In the table that follows, 6 crystals of space group R3m are listed together with their net spin moment per atom, mean nearest-neighbour distance and density, as calculated with LDA in CP2K. It should be borne in mind that the mean atomic mass is determined by the chemical formula alone and was not calculated.

```
crystal    net moment per atom (μB)  mean nearest-neighbour distance (Å)  density (g/cm³)  mean atomic mass (u)
CrCuIN                        0.800                                2.094              6.4                 64.11
MnZnS2                        1.240                                2.314              3.9                 46.11
MnHgS2                        1.243                                2.388              5.9                 79.91
MnHgTe2                       1.234                                2.699              6.7                127.68
MnCdTe2                       1.246                                2.703              5.6                105.64
MnBiSbTe4                     0.714                                2.933              7.2                128.01
```

The density ranges from 3.9 g/cm³ for MnZnS2 to 7.2 g/cm³ for MnBiSbTe4. As a rule, though not without exceptions, the crystals with the higher densities are also those with the higher mean atomic masses. The tendency does not hold for CrCuIN and MnCdTe2. Here CrCuIN has the higher density (6.4 g/cm³, against 5.6 g/cm³ for MnCdTe2), but its mean atomic mass, 64.11 u, is lower than the 105.64 u found for MnCdTe2. Since density is the mean atomic mass divided by the volume per atom, the heavier atoms of MnCdTe2 are outweighed by the space they occupy. The volume per atom is 31.53 Å³ for MnCdTe2 and 16.73 Å³ for CrCuIN, and this difference accounts for the lower density of MnCdTe2. When the 3 crystals that contain tellurium are taken separately, their densities average 6.5 g/cm³. The other crystals average 5.4 g/cm³.